For 11 single layers I calculated the ionisation energy, mean nearest-neighbour distance, minimum direct gap and electron affinity with revPBE+D3(BJ) in CP2K. The results are in the table that follows.

| crystal | ionisation energy (eV) | mean nearest-neighbour distance (Å) | minimum direct gap (eV) | electron affinity (eV) |
|---|---|---|---|---|
| PbO | 4.566 | 2.27 | 2.801 | 2.001 |
| AlN | 5.247 | 1.79 | 3.964 | 2.101 |
| CuI | 4.603 | 2.64 | 2.196 | 2.407 |
| GaN | 5.159 | 1.86 | 2.511 | 2.991 |
| InTe | 4.994 | 2.84 | 1.758 | 3.657 |
| BSb | 4.529 | 2.15 | 0.363 | 4.165 |
| Bi4Te3Se3 | 5.561 | 2.95 | 1.397 | 4.527 |
| Bi4Te3S3 | 5.734 | 2.87 | 1.438 | 4.662 |
| Bi2Se3 | 5.840 | 2.90 | 1.369 | 4.793 |
| BiIO | 6.471 | 2.70 | 2.063 | 4.832 |
| GeSnSe2S2 | 5.989 | 2.53 | 0.475 | 5.639 |

- Electron affinity and ionisation energy broadly move together. Most crystals with a larger electron affinity also have a higher ionisation energy.
- I find that BSb and AlN break the tendency. BSb has the larger electron affinity (4.165 eV to 2.101 eV), while its ionisation energy, 4.529 eV, is lower than that of AlN, 5.247 eV.
- I split the table into the 3 crystals that contain selenium and the remainder. The mean electron affinity is 4.986 eV in the first group and 3.352 eV in the second.